## Computed Fermi velocity and density of states near the Fermi level for elemental crystals

For 13 elemental crystals, the Fermi velocity and density of states near the Fermi level come from calculations with MS2 in GPAW 26.7.0. The table collects them. All structures come from an earlier relaxation with PBEsol.

```
crystal  structure  mean Fermi velocity (×10⁵ m/s)  DOS within 0.2 eV of the Fermi level (states/eV per atom)
Sc             hcp                            2.44                                                       1.84
Ti             hcp                            3.09                                                       0.88
Ti             bcc                            3.11                                                       2.15
Fe             hcp                            3.81                                                       1.14
Mn             bcc                            4.30                                                       1.52
Os             hcp                            8.06                                                       0.56
Ag             hcp                           12.82                                                       0.29
Au             fcc                           13.56                                                       0.28
In           Pm-3m                           13.58                                                       0.52
Ag        P6_3/mmc                           13.66                                                       0.27
Al             fcc                           15.12                                                       0.38
Al             hcp                           15.24                                                       0.40
Sb           Pm-3m                           16.03                                                       0.47
```

In general, a higher density of states near the Fermi level goes with a lower Fermi velocity. Sb and Au go against this. Sb has a higher density of states near the Fermi level (0.47 states/eV per atom against 0.28 states/eV per atom), yet its Fermi velocity is higher (16.03 ×10⁵ m/s against 13.56 ×10⁵ m/s). Of all crystals in the table, Sb has the highest Fermi velocity and Sc the lowest.